Calculations with PBEsol in VASP gave the density, volume per atom and minimum direct gap of 10 crystals of three elements, which the table reports. The column of mean atomic mass is derived from the formula alone.

| crystal | structure | density (g/cm³) | mean atomic mass (u) | volume per atom (Å³) | minimum direct gap (eV) |
|---|---|---|---|---|---|
| ZrIrSb | half-Heusler | 10.80 | 135.1 | 20.759 | 1.82 |
| Mg7HgTe8 | Pm | 4.31 | 87.0 | 33.542 | 1.34 |
| LaAlSe3 | P6_3/mmc | 4.92 | 80.6 | 27.198 | 0.68 |
| MgCd5S6 | Cm | 4.42 | 64.9 | 24.397 | 1.34 |
| La3TaO7 | C222_1 | 7.20 | 64.5 | 14.880 | 3.74 |
| Rb3LiO2 | Pn-3m | 3.67 | 49.2 | 22.265 | 1.07 |
| CdSiO3 | R32 | 6.12 | 37.7 | 10.234 | 2.18 |
| LiGaO2 | Pna2_1 | 4.18 | 27.2 | 10.786 | 3.26 |
| Al6InN7 | R-3m | 5.00 | 26.8 | 8.884 | 3.31 |
| SiC2N4 | Pn-3m | 1.21 | 15.4 | 21.197 | 4.23 |

In most cases, a larger minimum direct gap goes with a smaller volume per atom. Compared with CdSiO3, SiC2N4 has a larger minimum direct gap (4.23 eV against 2.18 eV) but a volume per atom that is larger (21.197 Å³ against 10.234 Å³). This pair runs against the tendency.

A mean volume per atom of 14.541 Å³ is found for the 4 crystals that contain oxygen, compared with 22.663 Å³ for the rest. In the table, the volume per atom of Mg7HgTe8 (33.542 Å³) is the largest, and that of Al6InN7 (8.884 Å³) the smallest.